### Crystals of space group P4/mmm that contain oxygen, net spin moment per atom and density of states near the Fermi level from calculation

For 11 crystals of space group P4/mmm that contain oxygen, net spin moment per atom and density of states near the Fermi level were computed at the PBEsol level using FLEUR MaX-R8.1 and are summarized in the table. Structural relaxation was performed with PBE before the property calculations. Unlike the other columns, the mean atomic mass follows from the chemical formula rather than from calculation.

| crystal | mean atomic mass (u) | net moment per atom (μB) | DOS within 0.2 eV of the Fermi level (states/eV per atom) |
|---|---|---|---|
| La2AlRuO6 | 50 | 0.00 | 0.4 |
| Ba2NbRuO6 | 56 | 0.11 | 0.3 |
| Sr2NbRuO6 | 47 | 0.11 | 0.3 |
| La2AlCoO6 | 46 | 0.12 | 0.4 |
| NaNb2FeO6 | 36 | 0.33 | 0.6 |
| BaSrRu2O6 | 52 | 0.35 | 0.5 |
| TaFePb2O6 | 75 | 0.41 | 0.3 |
| Ba2NbFeO6 | 52 | 0.42 | 0.2 |
| Lu2VCrO6 | 55 | 0.42 | 0.3 |
| CaFeO2 | 32 | 0.77 | 0.4 |
| Mn6Cu2CO | 48 | 1.83 | 0.7 |

Net spin moment per atom varies independently of density of states near the Fermi level across the listed crystals, as far as the table shows.